### Lattice parameter a and elastic constant C11 across crystals of space group P4/nmm that contain fluorine

Below are calculated lattice parameter a and elastic constant C11 for 6 crystals of space group P4/nmm that contain fluorine. Method: PET-OMat-S, program: UPET 0.3.1.

```
crystal   a (Å)  C11 (GPa)
BaClF    4.4505       67.9
SrClF    4.1720       83.3
MnPbPF   4.0317       83.5
CaClF    3.9182       95.7
CaFeSbF  3.8343      116.6
SmCoPF   3.6994      211.0
```

Sorted by elastic constant C11, the crystals stand in exactly the reverse order of the one by lattice parameter a, with no exceptions. BaClF has the largest lattice parameter a in the table at 4.4505 Å, and SmCoPF the smallest at 3.6994 Å.